**Computed elastic constant C13, elastic constant C11 and longitudinal speed of sound for crystals of three elements**

In VASP, with PBEsol, the elastic constant C13, elastic constant C11 and longitudinal speed of sound were calculated for 15 crystals of three elements, and the table reports the results.

```
crystal	structure	C13 (GPa)	C11 (GPa)	longitudinal speed of sound (km/s)
WMo3N4	P-3m1	231.31	659	7.929
TiRuO4	I4_1md	205.51	522	8.221
ScInO3	P3m1	100.44	273	5.925
CdBi2O6	P-31m	67.94	200	4.292
ZrAl2Cu	P4/nmm	72.60	192	6.042
CaAuSb	P6_3/mmc	24.15	152	3.484
SrPd2Ge2	I4/mmm	71.31	144	4.153
Cd2SeS	P4/mmm	49.21	120	4.317
Zn3CdS4	P3m1	46.86	108	4.977
SrSn2As2	R-3m	29.56	99	3.924
Hg5SeS4	I-4m2	52.69	85	3.198
Ca2PBr	R-3m	21.42	79	4.800
MgCdSe2	P-4m2	43.93	76	3.939
LiSbTe2	R-3m	22.07	72	3.327
K2IBr	P4/mmm	3.97	22	2.748
```

Crystals with a higher elastic constant C13 mostly have a higher elastic constant C11 as well. Compare Hg5SeS4 and CaAuSb. Although the elastic constant C13 of Hg5SeS4 is higher (52.69 GPa against 24.15 GPa), its elastic constant C11 (85 GPa) is lower than the 152 GPa of CaAuSb. The elastic constant C13 ranges from 3.97 GPa for K2IBr to 231.31 GPa for WMo3N4.